VASP calculations at the BEEF-vdW level supplied the density, minimum direct gap and volume per atom of the 11 crystals that contain hafnium collected here. The mean atomic mass column is read off the formula, not computed in the runs.

| crystal | mean atomic mass (u) | density (g/cm³) | minimum direct gap (eV) | volume per atom (Å³) |
|---|---|---|---|---|
| HfTiGe2O8 (I-4) | 41.6 | 6.7 | 2.6 | 10.3 |
| HfSiO4 (I4_1/amd) | 45.1 | 6.8 | 5.7 | 11.0 |
| ZrHfGe2O8 (I-4) | 45.2 | 7.0 | 4.1 | 10.7 |
| HfGe2SnO8 (I-4) | 47.5 | 7.3 | 2.1 | 10.8 |
| HfSiS4 (I4_1/amd) | 55.8 | 4.4 | 1.9 | 21.1 |
| Hf2GeN4 (I-42d) | 69.4 | 8.9 | 1.8 | 13.0 |
| CaHf2PbO6 (Imm2) | 70.0 | 8.5 | 3.6 | 13.7 |
| HfO2 (Pca2_1) | 70.2 | 10.3 | 4.6 | 11.3 |
| SrHf2PbO6 (Imm2) | 74.8 | 8.8 | 3.7 | 14.1 |
| BaHf2PbO6 (Imm2) | 79.8 | 9.0 | 3.7 | 14.7 |
| HfSiSe4 (I4_1/amd) | 87.1 | 5.7 | 0.9 | 25.2 |

Crystals with a larger volume per atom tend to have a higher mean atomic mass as well. HfSiS4 and HfO2 do not fit the pattern. The volume per atom of HfSiS4, 21.1 Å³, is larger than that of HfO2, 11.3 Å³, but its mean atomic mass is lower: 55.8 u versus 70.2 u.